### Density and minimum direct gap across crystals that contain calcium

This page lists the density and minimum direct gap of 11 crystals that contain calcium. I calculated all values with r2SCAN in GPAW 26.7.0. Calculations of this kind don't show whether all of these crystals can be made. Some of them exist only on paper.

```
crystal,density (g/cm³),minimum direct gap (eV)
BaCaZrHfO6 (I-4),6.5,4.4
SrCaZrSnO6 (F-43m),5.3,4.7
CaGa2As2 (R-3m),4.7,0.2
Ca2Pb (antifluorite),4.4,1.0
Ca2GaCuTe4 (I-42m),4.3,1.2
Ca4TeSe3 (Pm-3m),3.9,2.4
CaPbPBr (Pmm2),3.8,1.2
CaF2 (rutile),2.7,7.6
CaLiBr3 (cubic perovskite),2.7,4.1
Ca4As2Se (P-6m2),2.5,0.6
CaC2 (rutile),2.1,2.8
```

Minimum direct gap ranges from 0.2 eV for CaGa2As2 up to 7.6 eV for CaF2. Between minimum direct gap and density there is no clear pattern in this table.